For 13 point defects in crystals that contain oxygen I calculated the maximum atomic spin moment and maximum gap near the Fermi level with HSEsol, using VASP. The results are in the table. Structure relaxation was done earlier, with PBEsol.

| crystal | crystal structure | defect | max. spin moment of an atom (μB) | max. gap near the Fermi level (eV) |
|---|---|---|---|---|
| LuNbSi2O8 | I-4m2 | Ga-doped, cell of 36 atoms | 0.087 | 3.94 |
| LaYO3 | P-3m1 | 16.7% Ba | 0.155 | 5.22 |
| La2Si3N4O3 | P-42_1m | 16.7% B | 0.172 | 2.85 |
| MgO | rock salt | P-doped, cell of 32 atoms | 0.326 | 3.89 |
| MgZnO2 | P3m1 | Zn vacancy, cell of 35 atoms | 0.344 | 2.77 |
| Al2O3 | R-3 | Al vacancy (site 1 of 3), cell of 69 atoms | 0.349 | 6.29 |
| MoO3 | – | 8.33% P, sheet | 0.419 | 1.75 |
| InGaZnO4 | R3m | In vacancy, cell of 27 atoms | 0.535 | 1.62 |
| SiO2 | P3_221 | 16.7% N | 0.581 | 3.68 |
| CdSnO3 | C2/m | 16.7% N | 0.643 | 0.38 |
| TiSnO4 | Pmn2_1 | Sn vacancy, cell of 23 atoms | 0.690 | 1.24 |
| PbTiO3 | P4mm | 8.33% Cl | 0.771 | 2.06 |
| SrTiO3 | cubic perovskite | 25% V | 0.856 | 1.99 |

As a rule in this table, a larger maximum atomic spin moment goes together with a smaller maximum gap near the Fermi level. I note the Al vacancy in Al2O3 against La2Si3N4O3 with 16.7% B as an exception: the maximum atomic spin moment is 0.349 μB vs. 0.172 μB, so the maximum atomic spin moment of the Al vacancy in Al2O3 is larger, while its maximum gap near the Fermi level, 6.29 eV, is larger than the 2.85 eV I get for La2Si3N4O3 with 16.7% B. Of all entries, SrTiO3 with 25% V comes out with the largest maximum atomic spin moment (0.856 μB). The smallest maximum atomic spin moment is that of Ga-doped LuNbSi2O8, at 0.087 μB. The Zn vacancy in MgZnO2 and the Al vacancy in Al2O3 have nearly the same maximum atomic spin moment (0.344 μB and 0.349 μB) but clearly different maximum gaps near the Fermi level: 2.77 eV and 6.29 eV.